# Computed Poisson's ratio, longitudinal speed of sound and elastic constant C13 for a set of crystals that contain gallium

This data set lists the Poisson's ratio, longitudinal speed of sound and elastic constant C13 of 13 crystals that contain gallium, all calculated with r2SCAN in the unnamed plane-wave code.

```
crystal,Poisson's ratio,longitudinal speed of sound (km/s),C13 (GPa)
Ga3AlAs4 (P-4m2),0.2362,5.3,51.55
GaAlSb2 (P3m1),0.2472,4.5,23.25
Ba2GaSbO6 (P4/mmm),0.2238,6.3,92.71
GaInSe3 (P6_3/mmc),0.3514,4.1,36.97
Lu5Y2GaN8 (P4/mmm),0.1978,6.1,95.92
Ga2SbAs (P-4m2),0.2339,4.6,42.55
GaInSb2 (P-4m2),0.2604,3.9,34.64
ScAl2GaN4 (P4/mmm),0.1992,9.9,171.06
ScAlGa2N4 (P-42m),0.3067,7.9,148.96
Ga2CdO4 (I-4),0.3526,4.8,74.24
Ga2Au (CdI2 type),0.3685,3.0,81.68
GaNi5P (P4/mmm),0.2926,6.4,149.74
GaInS2 (P4/mmm),0.3164,4.6,41.03
```

Of all entries, ScAl2GaN4 has the highest elastic constant C13, at 171.06 GPa, while GaAlSb2 has the lowest elastic constant C13, at 23.25 GPa. Across the table, crystals with a higher longitudinal speed of sound tend to have a higher elastic constant C13 as well, although the trend is not strict. An example that runs the other way is GaInS2, whose longitudinal speed of sound of 4.6 km/s is higher than the 3.0 km/s of Ga2Au, while its elastic constant C13, 41.03 GPa, is lower than the 81.68 GPa found for Ga2Au. For the 3 crystals that contain nitrogen, the mean elastic constant C13 comes to 138.65 GPa, against 62.84 GPa for the other entries.